Computed distance to the site's neighbours, change in volume per atom and maximum gap near the Fermi level for point defects in crystals that contain zinc

For 9 point defects in crystals that contain zinc, the distance to the site's neighbours, change in volume per atom and maximum gap near the Fermi level were calculated with PBEsol in the unnamed code. The values are collected in the following table.

```
crystal    crystal structure                      defect  mean distance to neighbours (Å)  change in volume (%)  max. gap near the Fermi level (eV)
ZnSnO3                   R-3                      25% Ta                            2.016                   1.0                               1.607
ZnSiO3                   R-3                      25% Sn                            2.027                   6.8                               3.000
Mg5ZnO6                 Amm2  Au-doped, cell of 48 atoms                            2.236                   1.6                               0.752
Mg3ZnO4                 Pmmm                    16.7% In                            2.252                   8.5                               1.407
Mg5Zn3O8                 R3m                     4.17% F                            2.264                   1.9                               1.762
ZnS                 wurtzite                    12.5% Cr                            2.339                   0.5                               0.657
Zn3P2               P4_2/nmc  Ag-doped, cell of 40 atoms                            2.470                   0.1                               0.223
MgZnCd2S4                 Pm                      25% Cl                            2.668                   2.0                               0.671
ZnTe                  P6_422                    8.33% Hg                            2.812                   1.7                               0.260
```

For most pairs of crystals, the one with the larger distance to the site's neighbours has the smaller maximum gap near the Fermi level. The comparison of Mg5Zn3O8 with 4.17% F with Au-doped Mg5ZnO6 departs from the trend: the distance to the site's neighbours is 2.264 Å for Mg5Zn3O8 with 4.17% F and 2.236 Å for Au-doped Mg5ZnO6, but the maximum gap near the Fermi level is 1.762 eV and 0.752 eV, so Mg5Zn3O8 with 4.17% F has the larger value. Although the distance to the site's neighbours of ZnSnO3 with 25% Ta (2.016 Å) is close to that of ZnSiO3 with 25% Sn (2.027 Å), their maximum gap near the Fermi level differs clearly: 1.607 eV against 3.000 eV. Splitting the table by whether the crystals contain oxygen gives a mean maximum gap near the Fermi level of 1.706 eV for those 5 and 0.453 eV for the rest. Of all entries, ZnSiO3 with 25% Sn shows the largest maximum gap near the Fermi level and Ag-doped Zn3P2 the smallest, with values of 3.000 eV and 0.223 eV.